We calculated mean nearest-neighbour distance and effective electron mass for 11 crystals that contain tellurium. All values come from r2SCAN calculations carried out in the unnamed plane-wave code.

| crystal | structure | mean nearest-neighbour distance (Å) | electron mass (mₑ) |
|---|---|---|---|
| CuPb2TeO6 | I4/m | 2.0879 | 1.589 |
| Zn3HgTeS3 | Cm | 2.4215 | 0.130 |
| Al6Ag2AsP3Te4 | Fmm2 | 2.5089 | 0.399 |
| Zn3CdTe2Se2 | Cmm2 | 2.5516 | 0.113 |
| Mg3Cd2Te3Se2 | Cm | 2.6637 | 0.178 |
| Li5AgTe3 | P-62m | 2.7614 | 0.538 |
| La2BeSb2Te | P-6m2 | 2.7617 | 0.581 |
| Mg4Cd5HgTe10 | C222 | 2.8145 | 0.138 |
| KNaAl2Te4 | I422 | 2.8516 | 0.338 |
| MgPb2Te2Se | I4/mmm | 2.8681 | 0.215 |
| YInTeSe | Ima2 | 2.9509 | 0.504 |

Within this set, there is no evident tendency linking effective electron mass with mean nearest-neighbour distance.